Point defects in crystals that contain indium compared by density of states near the Fermi level, change in volume per atom, substitution energy and distance to the site's neighbours

Below are the density of states near the Fermi level, change in volume per atom, substitution energy and distance to the site's neighbours of 6 point defects in crystals that contain indium. They come from PBEsol calculations in the unnamed plane-wave code.

```
crystal	crystal structure	defect	DOS within 0.4 eV of the Fermi level (states/eV per atom)	change in volume (%)	substitution energy (eV)	mean distance to neighbours (Å)
Ga2In2AsN3	R3m	Pb-doped, cell of 32 atoms	0.126	1.51	1.96	2.286
In3Ni2	P-3m1	Cu-doped, cell of 30 atoms	0.332	0.56	0.42	2.764
AlInIr6	P4/mmm	Au-doped, cell of 32 atoms	0.959	0.59	0.03	2.815
InP	rock salt	Ge-doped, cell of 32 atoms	0.488	1.03	0.55	2.827
GaInSb2	R3m	Pb-doped, cell of 32 atoms	0.138	1.30	0.93	2.909
In	I4/mmm	Ga-doped, cell of 32 atoms	0.414	-0.87	0.14	3.256
```

The substitution energy largely follows the change in volume per atom. Crystals with a larger change in volume per atom mostly show a higher substitution energy. An exception is Au-doped AlInIr6. Its change in volume per atom of 0.59 % is larger than the 0.56 % of Cu-doped In3Ni2. Its substitution energy of 0.03 eV is lower than the 0.42 eV of Cu-doped In3Ni2. The change in volume per atom is largest for Pb-doped Ga2In2AsN3, at 1.51 %, and smallest for Ga-doped In, at -0.87 %. All defects are neutral. Their energies refer to atoms exchanged with the pure elements.